# The band gaps of crystals that contain germanium

We calculated the band gaps of 10 crystals that contain germanium with revPBE, using GPAW 26.7.0, and collect the results here. Before these calculations, all structures had been relaxed with PBE. The mean atomic mass is included for reference and follows from the formula, not from any calculation. Calculated with revPBE, band gaps are as a rule smaller than those found by measurement.

```
crystal      structure  mean atomic mass (u)  band gap (eV)
GePb2C             R3m                 124.8          0.000
LaRhGe3           I4mm                  91.9          0.000
Zr2Ta2Si3Ge         Pm                  87.7          0.000
Ni2Pt2Si3Ge         Pm                  83.1          0.000
Cu2GeSbP          P4mm                  70.5          0.000
ZnGeO2          Cmc2_1                  42.5          1.340
Zn2SiGeN4           Pc                  35.9          2.550
ZrSi4GeN8           Pm                  27.7          2.502
SiGeO4         P-42_1m                  27.5          2.673
SiGeO4            Cmmm                  27.5          2.509
```

The 3 crystals that contain oxygen have a mean band gap of 2.174 eV, and the others one of 0.722 eV. The mean atomic mass and the band gap tend to move in opposite directions, so a higher mean atomic mass usually comes with a smaller band gap. Compare Zn2SiGeN4 and ZrSi4GeN8. The mean atomic mass is higher for Zn2SiGeN4 (35.9 u against 27.7 u), but the band gap of Zn2SiGeN4 is larger (2.550 eV against 2.502 eV), contrary to the trend.